The mean nearest-neighbour distance and net spin moment per atom shown below were not measured but calculated, with PBEsol in VASP, for 13 crystals that contain manganese. One column needs no calculation at all: the mean atomic mass comes straight from the formula of each crystal.

| crystal | mean nearest-neighbour distance (Å) | net moment per atom (μB) | mean atomic mass (u) |
|---|---|---|---|
| Mn2FeCoNi2Pt2 (P4mm) | 2.517 | 1.68 | 91.53 |
| MnCoIrSi (F-43m) | 2.509 | 1.25 | 83.54 |
| La4Mn3RuSi4 (Pmm2) | 2.603 | 0.45 | 77.82 |
| MnNi2Sb (Pm-3m) | 2.523 | 1.05 | 73.52 |
| Mn4Hg2SeS5 (P3m1) | 2.442 | 1.66 | 71.68 |
| MnFe2PtB2 (Cmm2) | 2.169 | 0.86 | 63.89 |
| Mn2Zn3Ni (P4/mmm) | 2.547 | 0.93 | 60.78 |
| CaMnZn2 (P4/nmm) | 2.725 | 0.74 | 56.44 |
| Mn3Fe6SiGe2 (Immm) | 2.395 | 0.75 | 56.10 |
| MnAg2F4 (I4/mmm) | 2.075 | 0.00 | 49.52 |
| BaMnO3 (R3m) | 2.071 | 0.20 | 48.05 |
| VMnO3 (R3c) | 1.937 | 1.19 | 30.78 |
| Li2Mn3GaO8 (R-3m) | 1.920 | 0.57 | 26.89 |

Reading down the column, we find that the mean nearest-neighbour distance is largest for CaMnZn2, at 2.725 Å, and smallest for Li2Mn3GaO8, at 1.920 Å. As a rule of thumb for this table, a larger mean nearest-neighbour distance mostly comes with a higher mean atomic mass, even if not every pair of crystals follows it.

Not every pair follows the trend, however. CaMnZn2 has a larger mean nearest-neighbour distance than MnCoIrSi, with 2.725 Å compared with 2.509 Å, but its mean atomic mass of 56.44 u is lower than the 83.54 u of MnCoIrSi. Mn2FeCoNi2Pt2 and Mn2Zn3Ni are close in mean nearest-neighbour distance, at 2.517 Å and 2.547 Å, but they differ clearly in mean atomic mass, which is 91.53 u for Mn2FeCoNi2Pt2 and 60.78 u for Mn2Zn3Ni.